Calculations with PBE in CP2K were carried out for 8 point defects in crystals that contain oxygen, and the resulting maximum shift of a host atom and density of states near the Fermi level are tabulated below.

```
crystal,crystal structure,defect,max. shift of a host atom (Å),DOS within 0.4 eV of the Fermi level (states/eV per atom)
Ba2TiTaO6,P4/mmm,"Ta interstitial, cell of 31 atoms",0.4,0.289
CaTaO3,cubic perovskite,"O vacancy, cell of 39 atoms",0.6,0.198
TiIrO4,Cmmm,"Ti vacancy, cell of 23 atoms",0.2,0.547
KTiO3,P4mm,"H interstitial, cell of 31 atoms",0.4,0.398
ReWO6,P4/mmm,"H interstitial, cell of 33 atoms",0.1,0.194
BaMoO3,cubic perovskite,"Mo vacancy, cell of 39 atoms",0.2,0.381
SrCaRu2O6,Amm2,"O vacancy (site 2 of 4), cell of 29 atoms",0.1,0.708
CaCuO2,P4/mmm,"Cu vacancy, cell of 31 atoms",0.1,0.222
```

The density of states near the Fermi level and the maximum shift of a host atom appear to vary independently of each other in this set. Of the crystals listed, the O vacancy in SrCaRu2O6 has the highest density of states near the Fermi level (0.708 states/eV per atom), while the H interstitial in ReWO6 has the lowest density of states near the Fermi level (0.194 states/eV per atom).